### Effective hole mass and minimum direct gap of crystals that contain bismuth

Below are 10 crystals that contain bismuth with their effective hole mass and minimum direct gap. The values come from GLLB-SC calculations run in GPAW. Relaxation of the structures was done earlier, using r2SCAN+D3(BJ).

```
crystal    structure  hole mass (mₑ)  minimum direct gap (eV)
BiSb3Se6          Cm            0.27                    0.451
BiSbTe3         C2/m            0.14                    0.594
BiSb3Te6          Pm            0.19                    0.650
Bi3SbTe5S         Cm            0.16                    0.703
Bi3SbTe6          Pm            0.18                    0.798
BiSbS2I2      Pmn2_1            0.71                    2.900
BiSBr           Pnma            0.92                    3.517
BiBr3         P6_322            1.81                    3.680
BiBr3           C2/m            2.59                    4.472
Bi2O3          Fd-3m            5.28                    5.191
```

The effective hole mass is largest for Bi2O3, at 5.28 mₑ, and smallest for BiSbTe3, at 0.14 mₑ. The effective hole mass mostly follows the minimum direct gap. A larger minimum direct gap usually comes with a larger effective hole mass.

Bi3SbTe5S and BiSb3Se6 go against this. Although Bi3SbTe5S has the larger minimum direct gap of the two (0.703 eV and 0.451 eV), its effective hole mass of 0.16 mₑ is smaller than the 0.27 mₑ of BiSb3Se6. The mean effective hole mass is 0.28 mₑ for the 6 crystals that contain antimony and 2.65 mₑ for all others.